## Crystals of space group P4/mmm and their minimum direct gaps

The following table gathers calculated minimum direct gaps for 13 crystals of space group P4/mmm. The calculations were performed in Quantum ESPRESSO 7.5 at the revPBE level. Structural relaxation had been carried out in advance with PBEsol. The mean atomic mass depends only on the formula and is therefore not a calculated quantity.

\begin{tabular}{lrr}
\hline
crystal & minimum direct gap (eV) & mean atomic mass (u) \\
\hline
Mg3ZnO4 & 3.720 & 25 \\
SrCaSn2O6 & 1.766 & 46 \\
BaTiSO2 & 0.910 & 50 \\
Ba2ZrSnO6 & 2.696 & 58 \\
SrCaHf2O6 & 4.006 & 58 \\
K2PtCl4 & 1.984 & 59 \\
Ba2HfTiO6 & 2.064 & 60 \\
ZrTiPb2O6 & 2.390 & 65 \\
NbGaPb2O6 & 1.229 & 67 \\
HfTiPb2O6 & 1.720 & 74 \\
BaHfSO2 & 2.533 & 76 \\
ZrHfPb2O6 & 2.550 & 78 \\
HfSnPb2O6 & 2.606 & 81 \\
\hline
\end{tabular}

The mean atomic mass does not appear to follow the minimum direct gap in any consistent way here. The minimum direct gap ranges from 0.910 eV for BaTiSO2 to 4.006 eV for SrCaHf2O6.

Whether each of these crystals can be prepared is not something these calculations can establish, and a number of them exist only in theory.